All maximum atomic spin moment and density of states near the Fermi level values for the 6 point defects in crystals that contain copper below were calculated in VASP 6.6.1 at the PBEsol level. The crystal structures used here had been relaxed beforehand with PBE.

| crystal | crystal structure | defect | max. spin moment of an atom (μB) | DOS within 0.4 eV of the Fermi level (states/eV per atom) |
|---|---|---|---|---|
| Al2CuRh | P4/mmm | 25% Fe | 0.0 | 0.4 |
| Mn2CoCuSb2 | R3m | Co vacancy, cell of 23 atoms | 3.9 | 0.4 |
| Cr2CuS4 | spinel | Cu vacancy, cell of 27 atoms | 2.7 | 0.5 |
| FeCu2GeS4 | I-42m | Fe-on-Ge antisite, cell of 32 atoms | 3.1 | 0.5 |
| LuCu5 | F-43m | Fe-doped, cell of 24 atoms | 2.8 | 0.7 |
| Mn6FeCu | Pm-3 | 16.7% Hf | 1.2 | 1.4 |

Of all the crystals in the table, the Co vacancy in Mn2CoCuSb2 shows the largest maximum atomic spin moment (3.9 μB) and Al2CuRh with 25% Fe the smallest (0.0 μB). Across these entries, the maximum atomic spin moment does not follow the density of states near the Fermi level in any recognizable way.